Below are calculated values of the ionisation energy, electron affinity and minimum direct gap for 20 sheets that contain selenium. The method throughout was LDA, run in PySCF. The crystal structures had been relaxed beforehand with PBE+D3(BJ).

```
crystal	form	ionisation energy (eV)	electron affinity (eV)	minimum direct gap (eV)
GeSn2Se6	single layer	6.11	5.73	0.8
GeSn3Se8	single layer	6.15	5.80	0.5
Bi2Te2Se	2 layers	5.29	4.80	0.6
BiSb3Te4Se2	2 layers	5.08	4.67	0.5
ZrSe2	2 layers	5.69	5.53	1.0
SnSe2	4 layers	5.96	5.55	0.8
PtSe2	parallel, Se over Pt	5.33	4.69	1.1
PtSnSe4	2 layers	5.45	4.88	0.7
MoTeSe	4 layers	4.34	3.94	1.3
ZnPbSe2	single layer	6.08	4.78	1.5
As2Se3	2 layers	5.13	4.47	0.7
ZrSeS	turned 180°, S over Zr	5.95	5.50	1.1
Cu2WSe2S2	single layer	5.63	4.01	1.9
ZrHfSe4	2 layers	5.69	5.44	0.3
WSeS	4 layers	4.43	3.60	1.8
MoSeS	4 layers	4.72	4.06	1.6
BiSbSe3	parallel, Se over a deeper Se	5.57	5.23	0.4
BiSbTeSe2	single layer	5.70	4.87	1.2
HfSnSe4	2 layers	5.92	5.49	0.8
MoSe2	turned 180°, Se over a hollow	5.15	4.00	1.6
```

The electron affinity is largest for GeSn3Se8 (5.80 eV) and smallest for WSeS (3.60 eV). Taken across the table, the crystals with the larger electron affinity mostly show the higher ionisation energy too. ZrSe2 goes against this: its electron affinity is larger than that of ZnPbSe2 (5.53 eV against 4.78 eV), yet its ionisation energy is lower (5.69 eV against 6.08 eV). Taking only the 3 crystals that contain molybdenum gives a mean electron affinity of 4.00 eV. The rest of the table gives 5.00 eV. Electron affinity hardly separates MoTeSe from Cu2WSe2S2 (3.94 eV and 4.01 eV), whereas ionisation energy does so clearly (4.34 eV and 5.63 eV).